Crystals of three elements: formation energy, transverse speed of sound, Poisson's ratio and shear modulus

This screening covers 14 crystals of three elements. For each crystal, the formation energy, transverse speed of sound, Poisson's ratio and shear modulus were computed at the PBEsol level using the unnamed plane-wave code.

```
crystal,formation energy (eV/atom),transverse speed of sound (km/s),Poisson's ratio,shear modulus (GPa)
Ca3ZnO4 (P4/mmm),-2.58,4.33,0.238,77
TaW2Si6 (Fmmm),-0.47,4.24,0.185,174
V2AlFe3 (P4/mmm),-0.35,3.96,0.288,113
LiAl2Rh (Heusler),-0.70,3.56,0.285,64
MgSeO4 (Cmcm),-1.48,3.34,0.226,42
Nb6CoRh (Pm-3),-0.17,3.14,0.314,90
Ti3Al2Mo3 (R32),-0.27,3.04,0.342,60
NiPtAs4 (P2_1/c),-0.41,2.92,0.267,78
TaWMo2 (Heusler),-0.14,2.92,0.304,124
Fe2NiPd5 (I4/mmm),-0.05,2.82,0.314,86
Co2Ni4Pt3 (C2/m),-0.07,2.75,0.308,108
MgSn2As2 (R-3m),-0.25,2.24,0.273,29
GaCuTe2 (R3m),-0.19,1.82,0.337,20
In4Se5S (P1),-0.50,1.56,0.271,13
```

There is a tendency for formation energy and Poisson's ratio to move in the same direction. Crystals with a higher formation energy mostly show a higher Poisson's ratio. TaWMo2 and Ti3Al2Mo3 run against this trend. TaWMo2 has the higher formation energy (−0.14 eV/atom against −0.27 eV/atom). Yet its Poisson's ratio is lower, at 0.304 against 0.342. Of all crystals listed, Ti3Al2Mo3 has the highest Poisson's ratio (0.342). TaW2Si6 has the lowest Poisson's ratio (0.185).